**Table of volume per atom, formation energy and net spin moment per atom for crystals of space group R3m that contain germanium**

The table below lists the volume per atom, formation energy and net spin moment per atom of 6 crystals of space group R3m that contain germanium, as I calculated them with PBE in VASP 6.6.1. No calculation was needed for the mean atomic mass, since the formula fixes it.

\begin{tabular}{lrrrr}
\hline
crystal & volume per atom (Å³) & formation energy (eV/atom) & mean atomic mass (u) & net moment per atom (μB) \\
\hline
MnGe3Se3S & 21.39 & -0.245 & 68 & 0.62 \\
Hf6Mn16Si6Ge & 13.51 & -0.446 & 76 & 0.29 \\
LiFe3Co3SiGe3 & 12.35 & -0.245 & 54 & 0.54 \\
LiFe3Co3Si2Ge2 & 12.10 & -0.286 & 50 & 0.53 \\
Mn2CrFe3Ge2 & 11.80 & -0.087 & 59 & 0.14 \\
Mn4Fe8Si3Ge & 11.05 & -0.279 & 51 & 0.39 \\
\hline
\end{tabular}

As a rule, the volume per atom and the mean atomic mass rise together in this table, though not in every case. One deviation concerns MnGe3Se3S and Hf6Mn16Si6Ge: with 21.39 Å³ against 13.51 Å³, MnGe3Se3S has the larger volume per atom, yet its mean atomic mass, 68 u, is lower than the 76 u of Hf6Mn16Si6Ge. The volume per atom of MnGe3Se3S, 21.39 Å³, is the largest in the table, and that of Mn4Fe8Si3Ge, 11.05 Å³, is the smallest.